Below are the substitution energy and maximum gap near the Fermi level for 8 point defects in crystals that contain arsenic, calculated with PBE as implemented in GPAW 26.7.0.

```
crystal     crystal structure                      defect  substitution energy (eV)  max. gap near the Fermi level (eV)
AlGa2SbAs2                 Cm  Ge-doped, cell of 36 atoms                      0.61                               0.291
LiBeAs                 P4/nmm  Sn-doped, cell of 24 atoms                      1.83                               0.474
Al2SbAs                 P-4m2  Ge-doped, cell of 32 atoms                      1.43                               0.673
NaMgAs                 P4/nmm   S-doped, cell of 24 atoms                     −0.20                               0.777
Al6Sb2As3P                 Cm  Se-doped, cell of 36 atoms                      0.46                               0.795
Al3SbAs2                I-4m2  Sn-doped, cell of 30 atoms                      1.35                               0.846
KBa2AsBr2               P-6m2  Sr-doped, cell of 24 atoms                      0.14                               1.065
Al2AsP                     Cm  Ge-doped, cell of 48 atoms                      2.01                               1.091
```

Looking at the substitution energy, the extremes are Ge-doped Al2AsP at 2.01 eV and S-doped NaMgAs at −0.20 eV. Comparing the substitution energy with the maximum gap near the Fermi level row by row, no consistent pattern shows up.

For all of these, the defects are neutral and the energies are referenced to atoms exchanged with the pure elements.